## Computed minimum direct gap and effective hole mass of crystals of space group C2/m that contain nitrogen

This table collects calculated minimum direct gap and effective hole mass for 9 crystals of space group C2/m that contain nitrogen. The method throughout is r2SCAN, and the program is VASP. All structures were first relaxed with PBEsol. Only then were the listed properties calculated, with a different method.

```
crystal	minimum direct gap (eV)	hole mass (mₑ)
GaAlN2	3.0	0.639
YSc2Al3N6	2.3	0.466
ScAlN2	2.2	0.434
YAlN2	2.1	0.421
YGaInN3	1.3	0.680
Sc6GaInN8	1.0	0.389
ScBiN2	1.0	0.394
Y2Sc3N5	0.9	0.366
YSc6InN8	0.8	0.399
```

The largest effective hole mass in the table belongs to YGaInN3 (0.680 mₑ). The smallest effective hole mass belongs to Y2Sc3N5 (0.366 mₑ). As a rule, crystals with a larger minimum direct gap also have a larger effective hole mass, though the tendency is not strict.

YSc2Al3N6 and YGaInN3 show an exception. The minimum direct gap is larger for YSc2Al3N6 (2.3 eV, against 1.3 eV for YGaInN3), yet the effective hole mass of YSc2Al3N6 is smaller: 0.466 mₑ against 0.680 mₑ. Sc6GaInN8 and YSc6InN8 likewise go against the tendency. Of the two, Sc6GaInN8 has the larger minimum direct gap (1.0 eV, compared with 0.8 eV for YSc6InN8), and still its effective hole mass of 0.389 mₑ is smaller than the 0.399 mₑ of YSc6InN8. For the 6 crystals that contain scandium, the mean effective hole mass comes to 0.408 mₑ. The remaining crystals give a mean of 0.580 mₑ.